### Films with (0001) faces and their work function, density of states near the Fermi level and surface energy

PBEsol calculations performed in Quantum ESPRESSO 7.5 provide the work function, density of states near the Fermi level and surface energy of the 17 films with (0001) faces collected here.

```
crystal	crystal structure	film	work function (eV)	DOS within 0.2 eV of the Fermi level (states/eV per atom)	surface energy (J/m²)
CuAu2(0001)	P-3m1	13.3 Å	4.983	0.290	0.8
ZrCu2P2(0001)	P-3m1	6.1 Å	4.394	0.196	0.8
Nb3Te4(0001)	P6_3/m	5.4 Å	4.506	0.641	0.9
NbSi2(0001)	P6_422	6.6 Å	4.146	0.887	2.5
ReW3(0001)	R-3m	4.5 Å	4.133	1.216	3.8
BaPb3(0001)	R-3m	22.9 Å	3.179	0.509	0.5
Sc(0001)	hcp	20.3 Å	3.549	2.272	1.4
Ru3W(0001)	P6_3/mmc	8.6 Å	4.850	1.022	2.8
VAlO3(0001)	R-3	18.2 Å	3.447	0.651	1.7
Al2Sn(0001)	P6_222	13.0 Å	4.038	0.470	0.6
TaSi2(0001)	P6_422	6.6 Å	4.264	0.821	2.6
Co(0001)	hcp	11.9 Å	5.153	0.812	2.5
Mo3Sn(0001)	P6_3/mmc	4.7 Å	4.769	0.788	1.7
Ag(0001)	hcp	14.1 Å	4.643	0.292	1.0
Cu(0001)	P6_3/mmc	14.5 Å	4.969	0.333	1.6
Co3Si(0001)	P6_3/mmc	3.9 Å	4.939	1.225	2.1
Ti3In(0001)	P6_3/mmc	9.5 Å	4.326	1.675	1.9
```

No crystal in the table exceeds the density of states near the Fermi level of Sc(0001) (2.272 states/eV per atom), and none falls below that of ZrCu2P2(0001) (0.196 states/eV per atom). A higher surface energy is, for most entries, accompanied by a higher density of states near the Fermi level.

Co(0001) and Sc(0001) run counter to this tendency. With 2.5 J/m², Co(0001) has a higher surface energy than Sc(0001) with 1.4 J/m², but a lower density of states near the Fermi level: 0.812 states/eV per atom compared with 2.272 states/eV per atom. TaSi2(0001) and Ti3In(0001) form another such case. With 2.6 J/m², TaSi2(0001) has a higher surface energy than Ti3In(0001) with 1.9 J/m², but its density of states near the Fermi level is lower, at 0.821 states/eV per atom against 1.675 states/eV per atom. Averaged over the 3 crystals that contain copper, the density of states near the Fermi level is 0.273 states/eV per atom. For the remaining crystals the mean is 0.949 states/eV per atom.